Below you'll find 6 crystals of space group P4/nmm with their band gaps. These are calculated values. The method was PBE, run in Quantum ESPRESSO. I took structures that had already been relaxed with PBE+D3(BJ). The mean atomic mass is simply taken from the composition.

| crystal | band gap (eV) | mean atomic mass (u) |
|---|---|---|
| YIO | 3.4 | 77.27 |
| BiIO | 1.6 | 117.29 |
| LiInO2 | 1.2 | 38.44 |
| HfSiSe | 0.0 | 95.18 |
| HfSiS | 0.0 | 79.55 |
| HfSiTe | 0.0 | 111.39 |

For the 3 crystals that contain oxygen, I get a mean band gap of 2.1 eV. The remaining ones give 0.0 eV. In this set, the mean atomic mass doesn't follow the band gap in any clear direction.